Calculated density of states near the Fermi level, formation energy and mean nearest-neighbour distance for crystals that contain niobium

We calculated the density of states near the Fermi level, formation energy and mean nearest-neighbour distance of 18 crystals that contain niobium with PBE, using CP2K. The table shows the results. The results say nothing about whether each crystal can be made. Some of them have been described only on paper.

| crystal | structure | DOS within 0.2 eV of the Fermi level (states/eV per atom) | formation energy (eV/atom) | mean nearest-neighbour distance (Å) |
|---|---|---|---|---|
| Sr2ZrNbO6 | P4/mmm | 0.209 | −3.0225 | 2.2240 |
| Sr2NbRuO6 | C2/m | 0.331 | −2.4170 | 2.1305 |
| SrTaNb2O6 | Amm2 | 0.338 | −2.2748 | 2.0652 |
| Zr2NbCN2 | I4mm | 0.318 | −1.3188 | 2.2437 |
| HfNb3N4 | Pm-3m | 0.446 | −1.2617 | 2.2226 |
| TaNb3N4 | Pmmm | 0.435 | −1.0337 | 2.1873 |
| Nb2N | P-31m | 0.403 | −0.9897 | 2.1649 |
| NbB | Cmcm | 0.240 | −0.8220 | 2.1525 |
| TaNbS5 | Pm | 0.572 | −0.6263 | 2.3901 |
| TiNbC | R3m | 0.752 | −0.5972 | 2.1360 |
| TiNb2Si6 | C222 | 0.258 | −0.5596 | 2.5776 |
| TiNbAl6 | P4/mmm | 0.299 | −0.4230 | 2.7193 |
| ZrNb3Si4 | Pmm2 | 0.490 | −0.3752 | 2.6270 |
| NbAl6W | P4/mmm | 0.404 | −0.2683 | 2.7157 |
| TaNbSiGe | Pmm2 | 0.416 | −0.2382 | 2.6725 |
| TiNbSi4 | I4/mmm | 0.668 | −0.1058 | 2.5837 |
| NbMo3 | Cmmm | 0.505 | −0.0596 | 2.7283 |
| ScNb3 | P2/m | 1.361 | 0.0970 | 2.8512 |

Crystals with a higher formation energy mostly have a larger mean nearest-neighbour distance as well. TiNbC and Zr2NbCN2 break the pattern. The formation energy is −0.5972 eV/atom for TiNbC and −1.3188 eV/atom for Zr2NbCN2, yet the mean nearest-neighbour distance of TiNbC, 2.1360 Å, is smaller than the 2.2437 Å of Zr2NbCN2. The largest mean nearest-neighbour distance belongs to ScNb3, at 2.8512 Å, while SrTaNb2O6 has the smallest, at 2.0652 Å.